# Values of volume per atom and formation energy in crystals that contain bismuth

For 13 crystals that contain bismuth, the volume per atom and formation energy given below were calculated with SevenNet-l3i5+D3(BJ) using SevenNet 0.13.0.

```
crystal	volume per atom (Å³)	formation energy (eV/atom)
BiSbBr2O2 (Imma)	20.38	-1.2800
Al2GaBi3 (Imm2)	32.42	0.1397
CuBiSCl2 (Cmcm)	21.05	-0.7030
SrSnBi2O6 (R32)	16.56	-1.5630
Sn2Bi2O7 (Fd-3m)	13.85	-1.5851
Na3Bi (Fm-3m)	25.93	-0.4209
GeSnBi2O7 (Imma)	12.99	-1.5607
ScBiO3 (R3m)	14.70	-2.3535
Bi2TeI (R-3m)	36.65	-0.3629
BaAgBi (P6_3/mmc)	32.43	-0.6574
Bi2Sb2TeSe3S2 (Cm)	27.27	-0.3460
Ge2Bi2O7 (Fd-3m)	12.11	-1.5383
BiOF (Fddd)	15.54	-1.9024
```

On the whole, the volume per atom increases with the formation energy, though the trend admits exceptions. Ge2Bi2O7 has a higher formation energy than BiOF (-1.5383 eV/atom against -1.9024 eV/atom), yet its volume per atom is smaller, at 12.11 Å³ against 15.54 Å³. The formation energy ranges from -2.3535 eV/atom for ScBiO3 to 0.1397 eV/atom for Al2GaBi3.